Table of lattice parameter b, volume per atom, Poisson's ratio and transverse speed of sound for crystals of space group P1

For 16 crystals of space group P1, we calculated the lattice parameter b, volume per atom, Poisson's ratio and transverse speed of sound with Stillinger-Weber, running LAMMPS. Here is what came out.

<table>
<tr><th>crystal</th><th>b (Å)</th><th>volume per atom (Å³)</th><th>Poisson's ratio</th><th>transverse speed of sound (km/s)</th></tr>
<tr><td>Zn3Cd2HgS6</td><td>6.8883</td><td>22.25</td><td>0.3196</td><td>2.381</td></tr>
<tr><td>Zn3CdHg2S6</td><td>6.8926</td><td>22.29</td><td>0.3406</td><td>2.118</td></tr>
<tr><td>Zn2CdSe2S</td><td>6.9951</td><td>23.36</td><td>0.2923</td><td>2.550</td></tr>
<tr><td>ZnCd6HgSe8</td><td>7.3618</td><td>27.08</td><td>0.2724</td><td>2.217</td></tr>
<tr><td>Zn2HgTe3</td><td>7.5719</td><td>28.42</td><td>0.3940</td><td>1.424</td></tr>
<tr><td>Zn2Cd4Te5S</td><td>7.6231</td><td>30.29</td><td>0.3090</td><td>1.979</td></tr>
<tr><td>ZnCd2HgS4</td><td>7.7450</td><td>23.59</td><td>0.2884</td><td>2.441</td></tr>
<tr><td>Cd4HgTe4Se</td><td>7.8419</td><td>32.61</td><td>0.3029</td><td>1.788</td></tr>
<tr><td>Zn2CdHgS4</td><td>7.9539</td><td>22.26</td><td>0.3305</td><td>2.321</td></tr>
<tr><td>Zn4Cd6TeSe3S6</td><td>8.2313</td><td>24.38</td><td>0.2817</td><td>2.604</td></tr>
<tr><td>Cd4TeSe2S</td><td>8.2682</td><td>28.42</td><td>0.2625</td><td>2.290</td></tr>
<tr><td>Zn2Cd3TeSeS3</td><td>8.2849</td><td>24.90</td><td>0.2885</td><td>2.522</td></tr>
<tr><td>Cd12TeSeS10</td><td>8.3437</td><td>25.76</td><td>0.2343</td><td>2.741</td></tr>
<tr><td>Hg4TeSeS2</td><td>8.5673</td><td>27.81</td><td>0.3447</td><td>1.559</td></tr>
<tr><td>Zn3Cd3Te4SeS</td><td>8.6106</td><td>28.44</td><td>0.3067</td><td>2.132</td></tr>
<tr><td>Zn12Te10SeS</td><td>9.5017</td><td>27.08</td><td>0.3279</td><td>2.106</td></tr>
</table>

On the whole, the Poisson's ratio goes down as the transverse speed of sound goes up, although some crystals may not fit the trend. Zn2CdSe2S and Cd4TeSe2S go against this. The transverse speed of sound of Zn2CdSe2S is higher (2.550 km/s versus 2.290 km/s), but its Poisson's ratio, 0.2923, is higher than the 0.2625 of Cd4TeSe2S. The same happens with Zn2CdHgS4 and Cd4HgTe4Se. At 2.321 km/s, Zn2CdHgS4 has the higher transverse speed of sound (1.788 km/s for Cd4HgTe4Se), and still its Poisson's ratio of 0.3305 is higher than the 0.3029 found for Cd4HgTe4Se. With a transverse speed of sound of 2.321 km/s for Zn2CdHgS4 and 2.290 km/s for Cd4TeSe2S, the two are close, yet the Poisson's ratio is 0.3305 for Zn2CdHgS4 and 0.2625 for Cd4TeSe2S.